The band gap and formation energy of 10 crystals of space group Pc were calculated with r2SCAN. The program was VASP 6.6.1. The results are in the table. The mean atomic mass needs no calculation of the crystal. The formula is enough.

| crystal | mean atomic mass (u) | band gap (eV) | formation energy (eV/atom) |
|---|---|---|---|
| Si3Ge3Sn2 | 67 | 0.000 | 0.1178 |
| Cd2GeSnAsP3 | 73 | 0.000 | −0.1129 |
| YTaSiGe | 93 | 0.000 | −0.4833 |
| TaNbP2 | 84 | 0.000 | −1.0595 |
| ZnAg2SiO4 | 47 | 1.009 | −1.6284 |
| YIn3O6 | 53 | 2.455 | −2.3405 |
| Na2ZnSiO4 | 25 | 3.893 | −2.3820 |
| Li2AlGaO4 | 22 | 4.921 | −2.6368 |
| HfNbO4 | 56 | 0.000 | −3.2053 |
| LuTaO4 | 70 | 4.105 | −3.5208 |

As a rule, the formation energy is lower in the crystals whose band gap is larger. The rule is not strict. The trend has exceptions. One is ZnAg2SiO4. Its band gap is 1.009 eV, above the 0.000 eV of HfNbO4. But its formation energy, −1.6284 eV/atom, is higher than the −3.2053 eV/atom of HfNbO4.

On average, the formation energy is −0.1595 eV/atom for the crystals that contain germanium, of which there are 3. It is −2.3962 eV/atom for the rest. Of all the crystals, Si3Ge3Sn2 has the highest formation energy. It is 0.1178 eV/atom. At the other end stands LuTaO4, with −3.5208 eV/atom.